Point defects in crystals that contain germanium and their maximum gap near the Fermi level and maximum atomic spin moment

We calculated the maximum gap near the Fermi level and maximum atomic spin moment of 9 point defects in crystals that contain germanium. The method was PBEsol. The calculations ran in CP2K 2026.2.

| crystal | crystal structure | defect | max. gap near the Fermi level (eV) | max. spin moment of an atom (μB) |
|---|---|---|---|---|
| Zr3GeO8 | Cmmm | Zr vacancy (site 1 of 2), cell of 23 atoms | 2.389 | 1.02 |
| Hf5GeN8 | Pm | 6.25% C | 1.078 | 0.92 |
| Ge3N4 | I-43d | C-doped, cell of 28 atoms | 0.856 | 0.73 |
| ScNbGe2O8 | I-4 | Ge vacancy (site 1 of 2), cell of 23 atoms | 1.925 | 0.71 |
| Zr3SiGe2N8 | Imm2 | Nb-doped, cell of 28 atoms | 0.803 | 0.48 |
| GeO2 | Pa-3 | Ge vacancy, cell of 23 atoms | 0.730 | 0.44 |
| MgTiGeO5 | Amm2 | Ag-doped, cell of 48 atoms | 1.160 | 0.43 |
| GeC3O8 | C2 | Sb-doped, cell of 24 atoms | 2.293 | 0.37 |
| HfGeO4 | I4_1/a | Ga-doped, cell of 24 atoms | 4.172 | 0.12 |

Compare the maximum atomic spin moment with the maximum gap near the Fermi level. No clear pattern appears. The largest maximum gap near the Fermi level in the table belongs to Ga-doped HfGeO4, at 4.172 eV. The smallest belongs to the Ge vacancy in GeO2, at 0.730 eV.